The elastic constant C44, product of resistivity and mean free path and elastic constant C33 of 6 crystals of two elements are shown below. They were computed with the unnamed code at the PBEsol level.

| crystal | C44 (GPa) | resistivity × mean free path (×10⁻¹⁶ Ω m²) | C33 (GPa) |
|---|---|---|---|
| RbN2 (I4/mmm) | 4.94 | 16.6 | 100 |
| TaNb2 (I4/mmm) | 36.39 | 4.5 | 281 |
| ScCu2 (I4/mmm) | 55.71 | 13.3 | 187 |
| Ru2Ge3 (I4/mmm) | 72.34 | 11.6 | 268 |
| Ta2Ni (I4/mcm) | 94.55 | 10.1 | 401 |
| Pt3Re (I4/mmm) | 196.12 | 8.0 | 481 |

Most crystals with a larger product of resistivity and mean free path show a lower elastic constant C33. The tendency does not hold for Ta2Ni and TaNb2. The product of resistivity and mean free path of Ta2Ni is larger: 10.1 ×10⁻¹⁶ Ω m² against 4.5 ×10⁻¹⁶ Ω m². But its elastic constant C33 is higher: 401 GPa against 281 GPa. Of the crystals in the table, RbN2 has the largest product of resistivity and mean free path, at 16.6 ×10⁻¹⁶ Ω m². TaNb2 has the smallest, at 4.5 ×10⁻¹⁶ Ω m².